The table below lists the defect formation energy and density of states near the Fermi level of 8 selenium vacancies, calculated with r2SCAN+D3(BJ) in GPAW 26.7.0.

```
crystal,crystal structure,defect,defect formation energy (eV),DOS within 0.4 eV of the Fermi level (states/eV per atom)
TiSnTe2Se2,Pm,"Se vacancy (next to 2 Sn and 1 Ti), cell of 23 atoms",1.5,0.395
NbSnSe4,P-3m1,"Se vacancy (next to 3 Sn), cell of 23 atoms",1.6,0.368
HfSnTe2Se2,Pm,"Se vacancy (next to 1 Hf and 2 Sn), cell of 23 atoms",1.8,0.268
NbMo3Se8,Pmm2,"Se vacancy (site 3 of 4), cell of 23 atoms",3.4,0.355
NbMoSe4,P-6m2,"Se vacancy (next to 3 Mo), cell of 23 atoms",3.5,0.452
NbW3Se8,Pmm2,"Se vacancy (site 1 of 4), cell of 23 atoms",3.6,0.281
ZrHfTe2Se2,P-3m1,"Se vacancy, cell of 23 atoms",4.2,0.452
HfTeSe,P3m1,"Se vacancy, cell of 26 atoms",4.3,0.385
```

The Se vacancy in HfTeSe came out with the highest defect formation energy, 4.3 eV. At the other end, the Se vacancy in TiSnTe2Se2 gave 1.5 eV. The data showed no consistent trend between the defect formation energy and the density of states near the Fermi level. Averaged over the 3 crystals that contain tin, the defect formation energy was 1.6 eV. For the rest it was 3.8 eV.